We list 11 crystals of space group Fm-3m in the table below. Each row shows the band gap, effective electron mass and lattice parameter a of one crystal. These values were computed with HSE06 in VASP 6.6.1.

```
crystal	band gap (eV)	electron mass (mₑ)	a (Å)
Ca6SiGeO2	0.494	0.085	9.432
Ba2BiAsO6	2.616	0.310	8.316
Ba2TaAsO6	3.338	0.656	8.270
NbAlPb2O6	3.672	0.576	7.827
Ba2BiPO6	3.910	0.425	8.127
Ba2TaAlO6	5.192	0.841	7.955
Ca2ScTaO6	4.762	0.538	8.012
ScTaPb2O6	3.668	0.280	8.130
Ba2TiPbO6	3.083	0.367	8.236
ScTaSn2O6	2.767	0.261	8.098
Cs2AgBiCl6	2.941	0.371	10.891
```

Where the band gap is larger, the effective electron mass is usually larger too. Ba2BiPO6 and Ba2TaAsO6 form an exception. Ba2BiPO6 has the larger band gap of the two, with 3.910 eV against 3.338 eV. Its effective electron mass, however, is smaller, with 0.425 mₑ against 0.656 mₑ. Among these crystals, the effective electron mass is largest for Ba2TaAlO6 (0.841 mₑ). It is smallest for Ca6SiGeO2 (0.085 mₑ).